### Mean nearest-neighbour distance and ionisation energy of films with (110) faces that contain oxygen

For this exercise we take 12 films with (110) faces that contain oxygen and tabulate their mean nearest-neighbour distance and ionisation energy, values that were calculated with PBEsol using Quantum ESPRESSO 7.5.

```
crystal       crystal structure    film  mean nearest-neighbour distance (Å)  ionisation energy (eV)
BaO(110)              rock salt   9.8 Å                                 2.60                    2.66
RbAuO(110)               I4/mmm  20.9 Å                                 2.28                    3.29
Zn2CdO3(110)             I4/mmm   4.5 Å                                 2.11                    5.07
TaNO(110)                P2_1/c  10.5 Å                                 1.99                    5.38
ZrO2(110)              I4_1/amd   8.5 Å                                 1.98                    6.35
Cu4SO(110)                P-43m   6.4 Å                                 1.92                    5.27
NbVO4(110)               I4_1md   4.7 Å                                 1.85                    5.08
Ge2N2O(110)              Cmc2_1  14.8 Å                                 1.78                    6.64
SiGeO4(110)              I4_1md   4.3 Å                                 1.74                    8.68
SiO2(110)                rutile  11.9 Å                                 1.73                    7.99
SnSiO4(110)              C222_1  15.3 Å                                 1.69                    8.32
BeO(110)               P4_2/mnm   4.9 Å                                 1.54                    7.28
```

The ionisation energy is highest for SiGeO4(110), at 8.68 eV, and lowest for BaO(110), at 2.66 eV. Broadly speaking, the crystals with a larger mean nearest-neighbour distance are those with a lower ionisation energy, though the link is a tendency rather than a rule. One exception is SiGeO4(110) compared with BeO(110). Its mean nearest-neighbour distance of 1.74 Å exceeds the 1.54 Å of BeO(110), while its ionisation energy of 8.68 eV is higher than the 7.28 eV of BeO(110). Among the crystals, 3 contain silicon. Their mean ionisation energy is 8.33 eV, against 5.22 eV for the others.